# Crystals of space group P3m1: density, volume per atom and formation energy

The table lists density, volume per atom and formation energy for 13 crystals of space group P3m1. All values were calculated with revPBE+D3(BJ) in VASP 6.6.1.

| crystal | density (g/cm³) | volume per atom (Å³) | formation energy (eV/atom) |
|---|---|---|---|
| Bi2TeSe | 8.5 | 30.5 | −0.27 |
| Al2Ga3InSb6 | 5.2 | 29.5 | −0.02 |
| Ge3Pb | 6.4 | 27.6 | 0.24 |
| Ge3Sn | 5.4 | 26.0 | 0.05 |
| Al2Ga3InAs6 | 4.9 | 23.4 | −0.26 |
| SiGe3 | 4.6 | 22.1 | 0.03 |
| SiGe3O8 | 2.5 | 20.8 | −1.61 |
| Al2Ga3InP6 | 3.8 | 20.7 | −0.36 |
| Si3GeO8 | 2.1 | 18.4 | −2.30 |
| CaZn5O6 | 4.9 | 13.0 | −1.55 |
| MgZn5O6 | 5.1 | 12.1 | −1.56 |
| MgZnO2 | 4.2 | 12.0 | −2.01 |
| Al2Ga3InN6 | 5.4 | 11.7 | −0.68 |

Of all crystals listed, Bi2TeSe has the largest volume per atom (30.5 Å³) and Al2Ga3InN6 the smallest (11.7 Å³). In most cases, the crystal with the higher formation energy also has the larger volume per atom. The tendency does not hold for Al2Ga3InN6 and Si3GeO8. Here Al2Ga3InN6 has the higher formation energy, −0.68 eV/atom against −2.30 eV/atom, but a smaller volume per atom, 11.7 Å³ against 18.4 Å³. Splitting the table, the 3 crystals that contain zinc average 12.4 Å³ in volume per atom. The others average 23.1 Å³.